Table of mean nearest-neighbour distance and effective electron mass for crystals of space group R-3m

Using CP2K with rev-vdW-DF2, we computed mean nearest-neighbour distance and effective electron mass for 7 crystals of space group R-3m. The values follow.

| crystal | mean nearest-neighbour distance (Å) | electron mass (mₑ) |
|---|---|---|
| ZrIN | 2.4683 | 0.89 |
| YAlN2 | 2.2184 | 0.31 |
| K4HgP2 | 2.9177 | 0.28 |
| Rb4HgP2 | 3.0128 | 0.26 |
| Na4HgP2 | 2.7294 | 0.21 |
| Pb8Te4SeS3 | 3.1222 | 0.13 |
| PbBi2Se4 | 2.9904 | 0.12 |

Of all entries, Pb8Te4SeS3 has the largest mean nearest-neighbour distance, at 3.1222 Å, and YAlN2 the smallest, at 2.2184 Å. Broadly, a crystal with a larger mean nearest-neighbour distance has a smaller effective electron mass. An exception: ZrIN has the larger mean nearest-neighbour distance (2.4683 Å against 2.2184 Å for YAlN2) but a larger effective electron mass (0.89 mₑ against 0.31 mₑ). The series Na4HgP2 2.7294 Å, K4HgP2 2.9177 Å, Rb4HgP2 3.0128 Å shows a mean nearest-neighbour distance that rises at every step down the group.